**Table: density of states near the Fermi level, defect formation energy and maximum shift of a host atom of point defects in crystals that contain tungsten**

The following 9 point defects in crystals that contain tungsten were calculated with PBE in VASP 6.6.1. The table gives their density of states near the Fermi level, defect formation energy and maximum shift of a host atom.

| crystal | crystal structure | defect | DOS within 0.4 eV of the Fermi level (states/eV per atom) | defect formation energy (eV) | max. shift of a host atom (Å) |
|---|---|---|---|---|---|
| ZrW2 | cubic Laves | Zr vacancy, cell of 23 atoms | 0.771 | 5.82 | 0.02 |
| WC | WC type | C interstitial, +0.5% biaxial strain in the (0001) plane, cell of 37 atoms | 0.139 | 5.43 | 0.67 |
| W2C | Pbcn | N interstitial, cell of 25 atoms | 0.508 | 1.44 | 0.15 |
| WMoN2 | P3m1 | B interstitial, cell of 33 atoms | 0.400 | 4.29 | 0.23 |
| TaWMoP3 | P3m1 | P vacancy (next to 3 Mo and 3 Ta), cell of 23 atoms | 0.522 | 3.40 | 0.10 |
| AlWCN | P3m1 | N vacancy, cell of 35 atoms | 0.349 | 3.20 | 0.18 |
| WSiC2 | P6_3mc | C vacancy (4-fold site), cell of 31 atoms | 0.409 | 0.40 | 0.53 |
| HfWN2 | P-6m2 | C interstitial, cell of 37 atoms | 0.218 | 3.88 | 0.83 |
| W4MoN5 | P-6m2 | Mo vacancy, cell of 39 atoms | 0.475 | −1.43 | 0.13 |

There is an inverse tendency: where the density of states near the Fermi level is higher, the maximum shift of a host atom is usually smaller. One exception is the C vacancy in WSiC2 compared with the N vacancy in AlWCN. Its density of states near the Fermi level of 0.409 states/eV per atom exceeds the 0.349 states/eV per atom of the N vacancy in AlWCN, while its maximum shift of a host atom of 0.53 Å is larger than the 0.18 Å of the N vacancy in AlWCN. The Zr vacancy in ZrW2 shows the highest density of states near the Fermi level in the table (0.771 states/eV per atom). The lowest density of states near the Fermi level belongs to the C interstitial in WC (0.139 states/eV per atom). The energies refer to neutral defects and to exchange of atoms with the pure elements.